Listed below are 8 crystals of space group Immm with their volume per atom, density of states near the Fermi level and density. All values were computed with LAK using VASP 6.6.1.

```
crystal,volume per atom (Å³),DOS within 0.2 eV of the Fermi level (states/eV per atom),density (g/cm³)
TiMo3,16.35,0.6,8.522
VMo3,15.67,0.5,8.973
WMo3,16.37,0.5,11.962
CoNi2Si6,12.93,0.1,4.921
Zn3FeC4,10.29,0.3,6.054
NbMo3,16.89,0.5,9.356
Zr2Ti2NbN5,11.13,0.4,6.580
Zr2NbO6,11.17,0.7,6.133
```

Crystals with a higher density tend to have a larger volume per atom as well. An exception is Zr2Ti2NbN5. With a higher density than CoNi2Si6 (6.580 g/cm³ and 4.921 g/cm³), it has the smaller volume per atom (11.13 Å³ and 12.93 Å³). The density follows from two quantities: the mean atomic mass in u and the volume per atom in Å³. Their ratio, multiplied by 1.6605, is the density in g/cm³.